Single layers: ionisation energy, effective hole mass and effective electron mass

The following table collects calculated ionisation energy, effective hole mass and effective electron mass for 8 single layers. We obtain them with PBE in Quantum ESPRESSO.

| crystal | ionisation energy (eV) | hole mass (mₑ) | electron mass (mₑ) |
|---|---|---|---|
| BiSbSe3 | 5.64 | 0.6 | 0.122 |
| HfSeS | 5.81 | 0.2 | 0.394 |
| Zr2SeS3 | 6.17 | 0.2 | 0.387 |
| SnSeS | 6.22 | 0.4 | 0.351 |
| HfS2 | 6.42 | 0.3 | 0.437 |
| Bi2S3 | 6.47 | 1.0 | 0.152 |
| PtO2 | 6.94 | 2.8 | 1.568 |
| ZnCl2 | 7.88 | 1.2 | 0.438 |

The lowest ionisation energy belongs to BiSbSe3 (5.64 eV), the highest ionisation energy to ZnCl2 (7.88 eV). The ionisation energy and the effective hole mass tend to rise together: a higher ionisation energy usually comes with a larger effective hole mass.

Compare Zr2SeS3 with BiSbSe3: the ionisation energy is 6.17 eV for Zr2SeS3 and 5.64 eV for BiSbSe3, while the effective hole mass is 0.2 mₑ and 0.6 mₑ. So the crystal with the higher ionisation energy here has the smaller effective hole mass. The 4 crystals that contain selenium have a mean ionisation energy of 5.96 eV, the others a mean of 6.93 eV.